Using VASP, the ionisation energy and minimum direct gap were calculated at the r2SCAN level for 6 sheets that contain gallium, and the values are summarised in the following table. The crystal structures used in these calculations had previously been relaxed with PBE+D3(BJ).

```
crystal            form  ionisation energy (eV)  minimum direct gap (eV)
Ga4TeSe3       2 layers                    5.68                     1.63
LiGaCl4        3 layers                    8.15                     3.86
GaSe           2 layers                    5.70                     1.99
GaS        single layer                    6.57                     3.17
Ga4Te2SeS  single layer                    5.77                     1.78
Ga2SeS         2 layers                    5.85                     2.28
```

Crystals with a higher ionisation energy generally have a larger minimum direct gap as well. This tendency is not without exceptions. Ga4Te2SeS has a higher ionisation energy than GaSe (5.77 eV against 5.70 eV), yet its minimum direct gap is smaller (1.78 eV against 1.99 eV). At 3.86 eV, the minimum direct gap of LiGaCl4 is the largest in the set. The smallest value, 1.63 eV, belongs to Ga4TeSe3.